For this screening we calculated the electron affinity, ionisation energy and minimum direct gap of 12 films that contain antimony using r2SCAN as implemented in VASP, and the results are collected in the table. We took structures that had already been relaxed with LDA.

| crystal | crystal structure | film | electron affinity (eV) | ionisation energy (eV) | minimum direct gap (eV) |
|---|---|---|---|---|---|
| Si15Sb2N18(0001) | – | 7 Å, Sb at the surface | 3.626 | 5.4 | 1.81 |
| Si6SbN5O3(110) | – | 14 Å, Sb at the surface | 4.333 | 5.2 | 2.00 |
| Al5InSb6(10-10) | P31m | 13.1 Å | 3.946 | 5.1 | 1.52 |
| AlSb(110) | zinc blende | 10.8 Å | 4.354 | 5.1 | 1.41 |
| Sb4Te3S3(010) | C2/m | 8.2 Å | 4.005 | 5.0 | 1.04 |
| GaInSb2(100) | Pmn2_1 | 8.8 Å | 3.764 | 5.0 | 1.54 |
| In5Sb3P2(110) | – | 11 Å, P at the surface | 4.306 | 4.9 | 0.61 |
| In5Sb3As2(110) | – | 11 Å, As at the surface | 4.057 | 4.8 | 0.77 |
| InSb(110) | – | 11 Å, Sb at the surface | 3.915 | 4.7 | 1.02 |
| CdSb(010) | Pbca | 12.2 Å | 3.878 | 4.6 | 0.93 |
| In5Bi2Sb3(110) | – | 11 Å, Bi at the surface | 3.595 | 4.3 | 0.85 |
| Ga3SbAs2(10-10) | – | 10 Å, Sb at the surface | 3.824 | 4.3 | 0.73 |

The largest minimum direct gap belongs to Si6SbN5O3(110) and the smallest minimum direct gap to In5Sb3P2(110), with 2.00 eV and 0.61 eV respectively. Crystals with a larger minimum direct gap mostly have a higher ionisation energy as well, though the trend is not strict.

An exception to this trend shows up with CdSb(010) and In5Sb3P2(110). Although CdSb(010) has the larger minimum direct gap of the two (0.93 eV against 0.61 eV), its ionisation energy is lower, at 4.6 eV against 4.9 eV. The same happens with GaInSb2(100) and AlSb(110). Although GaInSb2(100) has the larger minimum direct gap of the two (1.54 eV versus 1.41 eV), its ionisation energy is lower, with 5.0 eV for GaInSb2(100) against 5.1 eV for AlSb(110).